### Electron affinity, ionisation energy and minimum direct gap for a set of sheets that contain sulfur

For 7 sheets that contain sulfur, electron affinity, ionisation energy and minimum direct gap were calculated with optB86b-vdW using VASP. The results are given below. Relaxation of the structures had been done separately with PBE+D3(BJ).

```json
[
  {"crystal": "MoS2", "form": "turned 180°, S over Mo", "electron affinity (eV)": 4.386, "ionisation energy (eV)": 5.6, "minimum direct gap (eV)": 1.76},
  {"crystal": "WMo2S6", "form": "single layer", "electron affinity (eV)": 4.276, "ionisation energy (eV)": 6.0, "minimum direct gap (eV)": 1.73},
  {"crystal": "InS", "form": "4 layers", "electron affinity (eV)": 4.999, "ionisation energy (eV)": 6.1, "minimum direct gap (eV)": 1.07},
  {"crystal": "Pd3P2S8", "form": "3 layers", "electron affinity (eV)": 4.856, "ionisation energy (eV)": 6.3, "minimum direct gap (eV)": 1.63},
  {"crystal": "HfS2", "form": "5 layers", "electron affinity (eV)": 5.400, "ionisation energy (eV)": 6.4, "minimum direct gap (eV)": 1.82},
  {"crystal": "ZrS2", "form": "2 layers", "electron affinity (eV)": 5.507, "ionisation energy (eV)": 6.5, "minimum direct gap (eV)": 1.62},
  {"crystal": "SnS2", "form": "2 layers", "electron affinity (eV)": 5.394, "ionisation energy (eV)": 6.8, "minimum direct gap (eV)": 1.67}
]
```

HfS2 has the largest minimum direct gap, at 1.82 eV. InS has the smallest, at 1.07 eV. In this table, electron affinity and minimum direct gap appear unrelated.